Below are maximum shift of a host atom and outward shift of the neighbours of 15 point defects in crystals that contain antimony, calculated with rev-vdW-DF2 using VASP.

```
crystal,crystal structure,defect,max. shift of a host atom (Å),mean outward shift of neighbours (Å)
GeBiSbS4,R3m,"Sb-on-Ge antisite, cell of 28 atoms",0.08,0.04
ScGeSbSe4,R3m,"Se vacancy (next to 3 Ge), cell of 27 atoms",0.13,-0.13
GeBi2Sb2Te7,P-3m1,"Te vacancy (next to 6 Bi), cell of 35 atoms",0.16,-0.16
GeSb2Te2Se2,R3m,"Se-on-Sb antisite (next to 3 Sb and 3 Se), cell of 28 atoms",0.17,0.03
ZrWSb2Cl2,P-6m2,"W-on-Sb antisite, cell of 24 atoms",0.17,-0.17
GeSb2Te4,R3m,"Te vacancy (next to 3 Sb), cell of 27 atoms",0.18,-0.11
GeSb2Se4,R3m,"Se vacancy (next to 6 Sb), cell of 27 atoms",0.18,-0.13
YGe2SbTe5,P3m1,"Te vacancy (next to 6 Ge), cell of 35 atoms",0.18,-0.09
AlGe2SbTe5,P3m1,"Al-on-Te antisite (next to 3 Al and 3 Ge), cell of 36 atoms",0.22,-0.13
BSbN2,P-3m1,"Sb vacancy, cell of 31 atoms",0.23,-0.23
SbS,P-3m1,"S vacancy (site 3 of 3), cell of 35 atoms",0.34,-0.25
InGe2SbSe5,P3m1,"Se vacancy (site 1 of 5), cell of 35 atoms",0.40,0.19
Sb4Se3S3,Pm,"S vacancy (site 2 of 6), cell of 39 atoms",0.52,-0.26
GaBSbN,R3m,"Sb vacancy, cell of 27 atoms",0.60,0.14
GeSb2S4,R3m,"Sb vacancy (site 1 of 2), cell of 27 atoms",0.74,0.03
```

The maximum shift of a host atom and the outward shift of the neighbours of these crystals vary independently, as far as the table shows. Of all entries, the Se vacancy in InGe2SbSe5 has the largest outward shift of the neighbours (0.19 Å) and the S vacancy in Sb4Se3S3 the smallest (-0.26 Å).